# Calculated density and Fermi velocity of crystals of two elements

This table records the density and Fermi velocity calculated for 14 crystals of two elements. Quantum ESPRESSO 7.5 was used with PBEsol throughout.

```
crystal               density (g/cm³)  mean Fermi velocity (×10⁵ m/s)
MgZn (CsCl type)                 4.33                           12.89
RuRe (R-3m)                     17.04                            5.63
Na3In (I4/mmm)                   2.66                            5.80
Cu3Sb (Fm-3m)                    9.03                            6.47
PdPt3 (Fm-3m)                   19.14                            4.66
YAl (CsCl type)                  4.25                            5.42
AlAs (NiAs type)                 4.68                            6.77
TaRe (Cmmm)                     19.17                            6.97
IrRu (P4/nmm)                   17.79                            6.49
Ag3Sb (Cu3Au type)               9.95                           10.60
Ta3Hg (Cu3Au type)              17.34                            3.98
TaCo (CsCl type)                14.32                            2.58
SrGa2 (P6/mmm)                   5.04                            5.85
Si2Sn (antifluorite)             4.28                           10.89
```

The calculated Fermi velocity was highest for MgZn (12.89 ×10⁵ m/s) and lowest for TaCo (2.58 ×10⁵ m/s). Sorting the crystals by density did not bring the Fermi velocities into any clear order.